For 11 crystals of three elements, the densities of states at the Fermi level were computed with RPBE. The program used was VASP 6.6.1. The table summarises the results. The geometry of each crystal was fixed in advance by a relaxation with PBEsol. Unlike the other columns, the mean atomic mass does not come from the calculations but from the formula of each crystal.

```
crystal    structure  DOS at the Fermi level (states/eV per atom)  mean atomic mass (u)
YAl2Si2        P-3m1                                        0.321                  39.8
Co3Ni3Mo2       Pmmm                                        1.217                  68.1
Ga2TeS          R-3m                                        0.427                  74.8
CoNi3Sn4          R3                                        0.553                  88.7
In2TeS          R-3m                                        0.513                  97.3
Ta2NbGe6        C222                                        0.448                  99.0
Bi2TeO2       I4/mmm                                        0.023                 115.5
Co3Pt3Mo2       Pmmm                                        1.212                 119.2
CoIr3Sn4          R3                                        0.199                 138.8
CoPt3Sn4         R3m                                        0.503                 139.9
TlIr2Pb2       P-3m1                                        0.330                 200.6
```

Among these crystals, the density of states at the Fermi level is highest for Co3Ni3Mo2 and lowest for Bi2TeO2, with values of 1.217 states/eV per atom and 0.023 states/eV per atom respectively. The mean atomic mass does not follow the density of states at the Fermi level in any clear way here. It is useful to divide the table into two groups. For the 5 crystals that contain cobalt, the mean density of states at the Fermi level is 0.737 states/eV per atom. For the other crystals it is 0.344 states/eV per atom.